## Defect formation energy and outward shift of the neighbours of point defects in crystals that contain phosphorus

Table of defect formation energy and outward shift of the neighbours, calculated with PBE in VASP, covering 13 point defects in crystals that contain phosphorus.

```
crystal,crystal structure,defect,defect formation energy (eV),mean outward shift of neighbours (Å)
WP,WC type,"W vacancy, cell of 35 atoms",0.839,-0.060
AlP,zinc blende,"Al vacancy, cell of 31 atoms",3.890,-0.030
Ga2AsP,P-4m2,"P-on-Ga antisite, +1% biaxial strain in the (001) plane, cell of 32 atoms",2.445,0.038
KNiP3O9,R3,"O vacancy (site 3 of 3), cell of 27 atoms",3.773,-0.181
ZnSnAsP,R3m,"Zn-on-Sn antisite, cell of 28 atoms",0.077,-0.142
Mg2CdPI2Cl,P4/mmm,"P-on-I antisite, cell of 28 atoms",2.312,-0.304
Ga4InP5,Imm2,"Ga vacancy (site 1 of 2), cell of 29 atoms",4.223,-0.155
Al3Ga3P5N,Cm,"P-on-Ga antisite (next to 2 N and 2 P), cell of 36 atoms",1.532,0.162
Al2AsP,P3m1,"As-on-P antisite, +1.2% biaxial strain in the (0001) plane, cell of 36 atoms",0.224,0.065
FeP2,Pnnm,"P vacancy, cell of 23 atoms",3.255,0.165
Al2InP3,Pmm2,"P vacancy (site 4 of 4), cell of 23 atoms",4.302,-0.129
In2SbP,P3m1,"Sb-on-P antisite, cell of 36 atoms",0.078,0.198
Al8Sb3As2P3,P3m1,"As-on-Sb antisite (site 1 of 3), cell of 48 atoms",-0.918,-0.149
```

Sorting by defect formation energy does not put the outward shift of the neighbours in any recognisable order.